We ran GLLB-SC calculations in GPAW on 9 crystals of two elements, and what you see in the table are the resulting minimum direct gaps. Just so it's clear, the relaxation of the structures was done earlier, with PBEsol. The mean atomic mass is set by the formula alone, and the calculations don't enter into it.

| crystal | structure | mean atomic mass (u) | minimum direct gap (eV) |
|---|---|---|---|
| SnS | Pnma | 75.38 | 1.4 |
| Ag2O3 | Fdd2 | 52.75 | 1.5 |
| WO3 | P4/ncc | 57.96 | 2.6 |
| GeF2 | P4_12_12 | 36.88 | 6.7 |
| ZrO2 | Pca2_1 | 41.07 | 7.2 |
| BaBr2 | Pnma | 99.05 | 7.3 |
| CsBr | CsCl type | 106.41 | 8.3 |
| MgCl2 | rutile | 31.74 | 8.5 |
| BaCl2 | Pnma | 69.41 | 8.7 |

For mean atomic mass and minimum direct gap, there's no clear pattern across the table. Take the 3 crystals that contain oxygen. Their mean minimum direct gap is 3.8 eV. For the remaining crystals it's 6.8 eV. Among these crystals, BaCl2 has the largest minimum direct gap, 8.7 eV, while SnS has the smallest, 1.4 eV.